## Summary of effective electron mass, formation energy, volume per atom and band gap for crystals of space group P-3m1

All values in the table are calculated. They cover the effective electron mass, formation energy, volume per atom and band gap of 8 crystals of space group P-3m1 and come from PBEsol+D3 runs in SIESTA 5.4.2.

```
crystal    electron mass (mₑ)  formation energy (eV/atom)  volume per atom (Å³)  band gap (eV)
AlGaAg2O4                 0.4                      -1.812                11.378          1.067
Na3BrCl2                  0.4                      -2.029                22.929          4.344
MgB2Cl8                   0.7                      -1.216                23.420          3.285
MgB2Br8                   0.5                      -0.898                28.725          1.964
K3BrCl2                   0.4                      -2.223                31.905          4.688
Rb3BrCl2                  0.4                      -2.249                36.827          4.543
MgB2I8                    0.4                      -0.550                37.281          0.653
Cs3BrCl2                  0.4                      -2.329                42.459          4.679
```

Crystals with a larger band gap tend to have a lower formation energy. Compare MgB2Cl8 and AlGaAg2O4: 3.285 eV against 1.067 eV for the band gap, but -1.216 eV/atom against -1.812 eV/atom for the formation energy, so the formation energy of MgB2Cl8 is higher despite its larger band gap. The highest formation energy belongs to MgB2I8 (-0.550 eV/atom), the lowest formation energy to Cs3BrCl2 (-2.329 eV/atom).